**Selected crystals that contain scandium: calculated elastic constant C33, bulk modulus and elastic constant C13**

The 14 crystals that contain scandium below are listed with their elastic constant C33, bulk modulus and elastic constant C13, computed by SevenNet-l3i5+D3(BJ) in SevenNet. Unlike the other columns, the mean atomic mass requires no calculation beyond the formula.

| crystal | C33 (GPa) | bulk modulus (GPa) | C13 (GPa) | mean atomic mass (u) |
|---|---|---|---|---|
| LuScF6 (P-3m1) | 334 | 98.16 | 27.0 | 42 |
| LuScAl2O6 (P-3m1) | 289 | 194.55 | 148.0 | 37 |
| LuScO3 (R-3c) | 148 | 137.18 | 72.4 | 54 |
| ScGaCu2O4 (P-3m1) | 461 | 154.80 | 115.4 | 38 |
| La2YScO6 (R3) | 131 | 122.27 | 75.2 | 51 |
| ScAl2GaN4 (P4mm) | 372 | 226.27 | 167.2 | 28 |
| ScIn3O6 (R3) | 209 | 162.55 | 112.4 | 49 |
| La3ScO6 (R3) | 117 | 113.02 | 73.9 | 56 |
| La2ScAlO6 (P4/mmm) | 281 | 184.75 | 121.5 | 45 |
| LaY2ScO6 (R3) | 146 | 132.21 | 84.7 | 46 |
| LuScNi2Sb2 (R3m) | 167 | 121.25 | 98.0 | 97 |
| Sc2GaInN4 (P-42m) | 185 | 145.97 | 125.5 | 41 |
| ScInO3 (R-3) | 217 | 165.85 | 113.3 | 42 |
| LuScO3 (R3m) | 205 | 161.59 | 113.9 | 54 |

Of the crystals listed, ScAl2GaN4 has the highest bulk modulus (226.27 GPa) and LuScF6 the lowest (98.16 GPa). Crystals with a higher bulk modulus tend to have a higher elastic constant C13. The trend does not hold for ScInO3 relative to Sc2GaInN4: bulk modulus 165.85 GPa against 145.97 GPa, elastic constant C13 113.3 GPa against 125.5 GPa. The crystal with the higher bulk modulus thus has the lower elastic constant C13.